Using LAK as implemented in VASP 6.6.1, the density of states near the Fermi level and formation energy were calculated for 13 crystals of three elements. The results are shown below.

| crystal | structure | DOS within 0.2 eV of the Fermi level (states/eV per atom) | formation energy (eV/atom) |
|---|---|---|---|
| NbPtRh2 | P4/mmm | 0.69 | -0.6265 |
| TaSiC2 | P-4m2 | 0.51 | 0.1714 |
| VMo3N4 | P-3m1 | 0.42 | -0.6201 |
| VWN2 | Pmm2 | 0.49 | -0.7456 |
| CrMoC2 | P-3m1 | 0.44 | 0.2566 |
| Y3MgO | Pm-3m | 0.45 | -1.3215 |
| TaSiGe | F222 | 0.23 | -0.1590 |
| GeSnSe4 | Cmmm | 0.20 | 0.0205 |
| Ge3Sn3Pb4 | Imm2 | 0.18 | 0.1350 |
| AlSn3N | Pm-3m | 0.48 | 0.8027 |
| NbSiC2 | P-4m2 | 0.72 | 0.2353 |
| HfSi2C3 | P3m1 | 0.14 | 0.1591 |
| AlSnTe2 | P4/mmm | 0.38 | 0.0014 |

The formation energy ranges from -1.3215 eV/atom for Y3MgO up to 0.8027 eV/atom for AlSn3N. Comparing the density of states near the Fermi level and the formation energy column, we find no clear trend between them. A mean formation energy of 0.2399 eV/atom is found for the 4 crystals that contain tin, and one of -0.2945 eV/atom for the rest.